### Point defects in crystals that contain silver and their gap between filled and empty levels and maximum atomic spin moment

The calculations cover 12 point defects in crystals that contain silver. They were run with HSE06 in VASP 6.6.1. The table collects the resulting gap between filled and empty levels and maximum atomic spin moment. Structure relaxation was done separately, with PBEsol.

| crystal | crystal structure | defect | gap between filled and empty levels (eV) | max. spin moment of an atom (μB) |
|---|---|---|---|---|
| Cs2YAgCl6 | Fm-3m | Ce-doped, cell of 40 atoms | 4.69 | 0.98 |
| TlAgGeF6 | F-43m | V-doped, cell of 36 atoms | 3.10 | 0.96 |
| In2CuAgTe4 | I-4 | Ti-doped, cell of 32 atoms | 1.05 | 0.95 |
| Ag2O | P4_2/nnm | Pt-doped, −0.8% biaxial strain in the (001) plane, cell of 24 atoms | 0.00 | 0.50 |
| AgGaS2 | I-42d | N-doped, cell of 32 atoms | 0.42 | 0.34 |
| GaAgTe2 | I-42d | Se-doped, cell of 32 atoms | 0.52 | 0.33 |
| AgCSN | C2/c | Bi-doped, cell of 32 atoms | 0.93 | 0.32 |
| Ga2CuAgO4 | P-6m2 | Ga vacancy, cell of 31 atoms | 0.00 | 0.31 |
| Ag2BiO3 | Pc | Bi vacancy (site 2 of 2), cell of 23 atoms | 0.23 | 0.24 |
| AlAgO2 | P6_3/mmc | N-doped, cell of 32 atoms | 0.58 | 0.24 |
| AlAgS2 | P3m1 | 5.56% P | 0.00 | 0.21 |
| Rb2AgSb | Cmcm | 12.5% Mg | 0.00 | 0.03 |

The largest maximum atomic spin moment in the table is that of Ce-doped Cs2YAgCl6. The smallest is that of Rb2AgSb with 12.5% Mg. Crystals with a larger gap between filled and empty levels mostly have a larger maximum atomic spin moment as well. This is a tendency, not a strict rule. An exception appears with N-doped AlAgO2 and Pt-doped Ag2O. Of the two, N-doped AlAgO2 has the larger gap between filled and empty levels: 0.58 eV versus 0.00 eV. Its maximum atomic spin moment, however, is smaller: 0.24 μB versus 0.50 μB.